### Mean nearest-neighbour distance and density across crystals that contain gallium

Here are the mean nearest-neighbour distance and density of 13 crystals that contain gallium, as obtained from PBE calculations with GPAW 26.7.0. The calculations do not produce the mean atomic mass. It is taken from the formula.

| crystal | structure | mean nearest-neighbour distance (Å) | mean atomic mass (u) | density (g/cm³) |
|---|---|---|---|---|
| BaCaAl7Ga | P2 | 2.8079 | 43.60 | 3.208 |
| AlGaInP3 | P3m1 | 2.4180 | 50.74 | 3.702 |
| Li2GaInI6 | Fm-3m | 3.2192 | 95.98 | 3.781 |
| LiGaSe2 | R3m | 2.4114 | 58.65 | 4.026 |
| GaAlAs2 | Pmc2_1 | 2.4833 | 61.64 | 4.304 |
| YAl2GaN4 | P-42m | 1.9890 | 33.58 | 4.357 |
| GaS | rock salt | 2.6349 | 50.89 | 4.620 |
| AlGa2InSb4 | P-4m2 | 2.7180 | 96.04 | 5.066 |
| GaIn2Sb3 | Pm | 2.7648 | 110.77 | 5.413 |
| CrGa4 | Im-3m | 2.4546 | 66.18 | 6.033 |
| YGa5Co | P4/mmm | 2.6257 | 70.92 | 6.737 |
| LaYGa4Rh6 | P6/mmm | 2.6353 | 93.68 | 8.796 |
| GaPb | CsCl type | 3.2247 | 138.46 | 8.908 |

The extremes of the mean nearest-neighbour distance are GaPb at 3.2247 Å and YAl2GaN4 at 1.9890 Å. There is a tendency for the mean nearest-neighbour distance to be larger where the mean atomic mass is higher. Compare CrGa4 with BaCaAl7Ga: at 66.18 u against 43.60 u, the mean atomic mass of CrGa4 is higher, while its mean nearest-neighbour distance of 2.4546 Å is smaller than the 2.8079 Å of BaCaAl7Ga. PBE volumes are usually slightly above the measured values, and the densities slightly below.